## Films that contain gallium and their calculated electron affinity, surface energy and band gap

The table below lists the electron affinity, surface energy and band gap of 12 films that contain gallium, all of which were calculated with PBEsol in Quantum ESPRESSO 7.5.

\begin{tabular}{lrrrrr}
\hline
crystal & crystal structure & film & electron affinity (eV) & surface energy (J/m²) & band gap (eV) \\
\hline
AlGaO3(100) & C2/m & 17.7 Å & 3.89 & 0.6 & 3.25 \\
Li2AlGaO4(010) & C2/m & 5.7 Å & 3.10 & 1.8 & 3.08 \\
Ga2AsN(11-20) & P3m1 & 3.6 Å & 3.28 & 0.2 & 2.04 \\
ScAlGaN3(010) & Imm2 & 4.3 Å & 2.51 & 1.1 & 1.96 \\
AlGa4As5(11-20) & R3m & 4.0 Å & 3.74 & 0.6 & 1.58 \\
AlGa2InSb4(11-20) & P3m1 & 4.4 Å & 3.83 & 0.4 & 1.34 \\
GaCuSeS(010) & Cc & 11.5 Å & 4.12 & 0.5 & 1.11 \\
Sc4GaN5(110) & C2/m & 5.9 Å & 2.41 & 2.7 & 1.09 \\
Ga3As2N(11-20) & P3m1 & 7.5 Å & 4.35 & 0.3 & 0.81 \\
GaCuO2(11-20) & P6\_3/mmc & 4.5 Å & 4.12 & 1.1 & 0.65 \\
AlGa3As2P2(010) & Cm & 5.9 Å & 5.04 & 0.8 & 0.25 \\
Al2Ga2InP5(100) & I-4m2 & 5.9 Å & 5.13 & 0.9 & 0.16 \\
\hline
\end{tabular}

Looking across the table, the band gap and the electron affinity mostly move in opposite directions, so that a larger band gap usually comes with a smaller electron affinity. Against this trend, AlGaO3(100) combines a larger band gap than Sc4GaN5(110) (3.25 eV versus 1.09 eV) with an electron affinity that is larger (3.89 eV versus 2.41 eV). The largest band gap in the table belongs to AlGaO3(100) (3.25 eV), and the smallest to Al2Ga2InP5(100) (0.16 eV).